Below are PBEsol results for 13 crystals of space group Ama2. The calculations were run in VASP 6.6.1 and give the effective hole mass, density and volume per atom of each crystal.

| crystal | hole mass (mₑ) | density (g/cm³) | volume per atom (Å³) |
|---|---|---|---|
| Lu2ScTaO7 | 1.7 | 8.527 | 12.18 |
| La2YNbO7 | 1.6 | 6.183 | 13.96 |
| Sr2SnS4 | 1.4 | 3.817 | 26.24 |
| Mg2SiSnN4 | 1.1 | 4.267 | 12.23 |
| Sn2PClO4 | 0.7 | 4.421 | 17.27 |
| Ga2HgS4 | 0.4 | 4.970 | 22.35 |
| MgZnSnSe4 | 0.4 | 4.705 | 26.43 |
| MgAg2GeS4 | 0.4 | 4.201 | 21.78 |
| Zn2GaAgS4 | 0.3 | 4.487 | 20.19 |
| Al2CdTe2Se2 | 0.3 | 4.790 | 28.70 |
| ZnCdSiTe4 | 0.3 | 5.416 | 31.37 |
| ZnCu2GeS4 | 0.3 | 4.415 | 18.49 |
| Al2Ga2SbAs2P | 0.2 | 4.373 | 23.54 |

Within this set, the density does not follow the effective hole mass in any evident way.